Using PET-OMat-S as implemented in UPET, we computed the volume per atom and elastic constant C12 of 15 crystals that contain silver, and the table shows them side by side.

```
crystal	volume per atom (Å³)	C12 (GPa)
Co10NiAg (P3m1)	11.46	135.39
InNi2Ag (Heusler)	14.71	133.03
Ta2Ag (CdI2 type)	18.19	129.43
Ti3Co4Ag (R-3m)	13.19	127.74
CuAg (CsCl type)	14.81	112.53
Co5Ag6Au (P3m1)	15.10	109.75
NiAg2Sn (Heusler)	17.33	100.86
Cu2AgSb (P-6m2)	18.21	94.00
Ag2AuSn (P-6m2)	19.97	91.02
Sc2AlAg5 (R-3m)	18.35	70.75
ZnBe4Ag (F-43m)	10.41	57.23
GaAgHg2Se4 (I-42m)	28.25	39.35
Zn2AlAgTe4 (I-42m)	30.50	34.34
AlInAg2Te4 (I-4)	33.23	33.07
Li4CuAgBi2 (R3m)	18.73	29.50
```

The highest elastic constant C12 in the table belongs to Co10NiAg, at 135.39 GPa, and the lowest elastic constant C12 to Li4CuAgBi2, at 29.50 GPa. Sorting the table by elastic constant C12 reveals a broad trend: crystals with a higher elastic constant C12 mostly have a smaller volume per atom.

Ta2Ag and ZnBe4Ag do not fit the pattern. The elastic constant C12 of Ta2Ag, 129.43 GPa, is higher than that of ZnBe4Ag, 57.23 GPa, but its volume per atom is larger: 18.19 Å³ versus 10.41 Å³. Those that contain aluminium, 3 in all, reach a mean elastic constant C12 of 46.05 GPa, while the remaining crystals average 96.65 GPa.